### Point defects in crystals that contain indium: distance to the site's neighbours and change in volume per atom

The distance to the site's neighbours and change in volume per atom given here for 9 point defects in crystals that contain indium are computed values. They come from PET-OMAD-S calculations carried out with UPET 0.3.1.

| crystal | crystal structure | defect | mean distance to neighbours (Å) | change in volume (%) |
|---|---|---|---|---|
| Sc3InN4 | P2/c | 8.33% Ca | 2.328 | 1.649 |
| YSc2In2N5 | R-3m | 20% C | 2.394 | 2.385 |
| Ga2InAsP2 | P3m1 | 25% Si | 2.493 | 1.294 |
| In2AuSb3 | Imm2 | Si-doped, cell of 30 atoms | 2.598 | -1.514 |
| ZnGaInTe4 | I-4 | Li-doped, cell of 35 atoms | 2.733 | -0.010 |
| Ga2InSb3 | P3m1 | Sn-doped, cell of 24 atoms | 2.804 | 0.210 |
| InAu3 | Pmmn | 12.5% Cd | 2.926 | -0.315 |
| Mg10InAs | Amm2 | 5% Cd | 3.114 | -0.604 |
| InBi | P4/nmm | 6.25% Sn, +0.5% biaxial strain in the (001) plane | 3.160 | -0.719 |

There is an inverse tendency between change in volume per atom and distance to the site's neighbours. Crystals with a larger change in volume per atom mostly show a smaller distance to the site's neighbours. InAu3 with 12.5% Cd and Si-doped In2AuSb3 run against this trend. InAu3 with 12.5% Cd has the larger change in volume per atom (-0.315 % against -1.514 %). Yet its distance to the site's neighbours is larger, at 2.926 Å against 2.598 Å.